### Exercise: formation energy, bulk modulus and elastic constant C44 across crystals that contain magnesium

In this exercise we work with 9 crystals that contain magnesium, whose formation energy, bulk modulus and elastic constant C44 were computed at the PET-MAD-S 1.6 level in UPET.

| crystal | formation energy (eV/atom) | bulk modulus (GPa) | C44 (GPa) |
|---|---|---|---|
| MgZn2CdS4 (P3m1) | -1.11 | 65 | 19.11 |
| Mg3Pb5SeS7 (R3m) | -1.01 | 61 | 44.30 |
| SrMg2Sb2 (P-3m1) | -0.95 | 38 | 28.84 |
| MgHgSe2 (P-6m2) | -0.75 | 47 | 17.83 |
| CaMgHN (I-4m2) | -0.74 | 72 | 61.74 |
| MgGa2GeN4 (I-4) | -0.69 | 175 | 148.49 |
| MgAg2GeS4 (I-4) | -0.67 | 55 | 19.62 |
| CsMg4AsN2 (P4/mmm) | -0.58 | 42 | 7.34 |
| MgAg (CsCl type) | -0.22 | 65 | 52.78 |

Reading down the column, MgGa2GeN4 has the highest bulk modulus, 175 GPa, and SrMg2Sb2 the lowest, 38 GPa. As a rule, though not without exceptions, a higher elastic constant C44 goes together with a higher bulk modulus in this table. SrMg2Sb2 runs against this trend. Its elastic constant C44 is higher than that of MgZn2CdS4 (28.84 GPa against 19.11 GPa), yet its bulk modulus is lower (38 GPa against 65 GPa). Among the crystals, 3 contain nitrogen. Their mean bulk modulus is 96 GPa, while that of the others is 55 GPa.